# Films with (11-20) faces that contain molybdenum: surface energy and mean nearest-neighbour distance

UPET was used with PET-OMat-S for all entries. The table holds surface energy and mean nearest-neighbour distance. It covers 12 films with (11-20) faces that contain molybdenum.

\begin{tabular}{lrrrr}
\hline
crystal & crystal structure & film & surface energy (J/m²) & mean nearest-neighbour distance (Å) \\
\hline
Co2NiMo2Si4(11-20) & P3m1 & 5.6 Å & 1.701 & 2.319 \\
MoSi3C4(11-20) & P3m1 & 7.7 Å & 2.183 & 1.853 \\
WMoN2(11-20) & P3m1 & 8.7 Å & 1.243 & 1.991 \\
TaWMoP3(11-20) & P3m1 & 8.1 Å & 2.284 & 2.437 \\
MoB2(11-20) & R-3m & 4.5 Å & 2.999 & 1.889 \\
LiMoC2(11-20) & R-3m & 7.7 Å & 0.544 & 1.943 \\
HfMoCN(11-20) & P3m1 & 4.5 Å & 2.438 & 2.064 \\
KAgMo2C2(11-20) & P-6m2 & 6.2 Å & 0.969 & 2.264 \\
TaWMo(11-20) & P3m1 & 4.5 Å & 2.715 & 2.549 \\
TiMoN2(11-20) & P-3m1 & 9.9 Å & 1.993 & 2.092 \\
FeMo2(11-20) & CdI2 type & 6.5 Å & 2.574 & 2.600 \\
TiMoC(11-20) & P3m1 & 4.5 Å & 2.920 & 2.039 \\
\hline
\end{tabular}

MoB2(11-20) has the highest surface energy in the table, at 2.999 J/m². LiMoC2(11-20) has the lowest, at 0.544 J/m². There is no clear trend between the surface energy and the mean nearest-neighbour distance. High and low values are mixed.